The following table presents the density, mean nearest-neighbour distance and density of states near the Fermi level of 16 crystals of two elements, as calculated with r2SCAN+D3(BJ) using the unnamed plane-wave code.

```
crystal  structure  density (g/cm³)  mean nearest-neighbour distance (Å)  DOS within 0.2 eV of the Fermi level (states/eV per atom)
Hf3Te2      I4/mmm           10.667                                2.933                                                      0.391
Li2Mg         Cmcm            1.062                                2.910                                                      0.446
TaNb          Cmmm           12.806                                2.842                                                      1.335
Zn2Al7       P-31m            3.828                                2.780                                                      0.323
NbW           Cmmm           13.905                                2.777                                                      0.632
AgPd3       I4/mmm           11.700                                2.754                                                      1.269
NbMo          Cmmm            9.558                                2.754                                                      0.590
LiAl         Fd-3m            1.813                                2.723                                                      0.132
Al5W           R32            5.927                                2.700                                                      0.245
Ti2Al     P6_3/mmc            4.213                                2.651                                                      1.009
TaSe2          R3m            8.497                                2.591                                                      0.764
CuIr          C2/m           15.755                                2.441                                                      1.200
Zr3O2         R-3c            7.144                                2.248                                                      0.189
NiS2        P6_3mc            4.219                                2.245                                                      0.307
NbN        WC type            8.262                                2.223                                                      0.090
KN3         I4/mcm            1.209                                1.718                                                      1.811
```

Of all the entries, Hf3Te2 shows the largest mean nearest-neighbour distance (2.933 Å), while KN3 shows the smallest mean nearest-neighbour distance (1.718 Å). The values given here reveal no systematic dependence of the density on the mean nearest-neighbour distance. Although the mean nearest-neighbour distance of Zn2Al7 (2.780 Å) is close to that of AgPd3 (2.754 Å), the two crystals differ markedly in density: 3.828 g/cm³ against 11.700 g/cm³.